In what follows, 16 point defects in crystals that contain oxygen are compared by their maximum shift of a host atom and gap between filled and empty levels, all calculated with PBE in the unnamed code.

```
crystal    crystal structure                                             defect  max. shift of a host atom (Å)  gap between filled and empty levels (eV)
SiO2                  C222_1          O vacancy (site 3 of 3), cell of 35 atoms                           0.70                                      5.37
LaYAl2O6                Imm2                 Y-on-La antisite, cell of 60 atoms                           0.12                                      4.23
TiSi2O6                   C2                Si-on-Ti antisite, cell of 36 atoms                           0.30                                      4.12
ScAl2InO6                 R3                Al-on-Sc antisite, cell of 40 atoms                           0.18                                      3.31
MgZn2O3                   Cm  Zn-on-Mg antisite (site 2 of 2), cell of 36 atoms                           0.03                                      1.33
ZrO2                  P2_1/c          O vacancy (4-fold site), cell of 23 atoms                           0.07                                      1.04
Mn2NiO3                P-3m1                       Mn vacancy, cell of 47 atoms                           0.36                                      0.22
LaYNb2O8                  C2                  Nb interstitial, cell of 25 atoms                           0.28                                      0.19
LaAgO2              P6_3/mmc                La-on-Ag antisite, cell of 32 atoms                           0.23                                      0.15
Ti3GeO8                 P2/m         Ti vacancy (site 2 of 2), cell of 47 atoms                           0.20                                      0.00
Al2GaInO6                 R3         Al vacancy (site 2 of 2), cell of 39 atoms                           0.41                                      0.00
HfNiO3                   R-3                       Hf vacancy, cell of 39 atoms                           0.32                                      0.00
SiGeSn2O8               Cmm2                  Li interstitial, cell of 25 atoms                           0.14                                      0.00
GaInO3                  C2/m                  Li interstitial, cell of 31 atoms                           0.29                                      0.00
Ba3BAsO3            P6_3/mmc                   B interstitial, cell of 33 atoms                           0.83                                      0.00
MgZnO2                    Cm         Mg vacancy (site 3 of 4), cell of 31 atoms                           0.26                                      0.00
```

Across these crystals, the maximum shift of a host atom does not follow the gap between filled and empty levels in any evident way. The 3 crystals that contain silicon have a mean gap between filled and empty levels of 3.16 eV, the others one of 0.81 eV.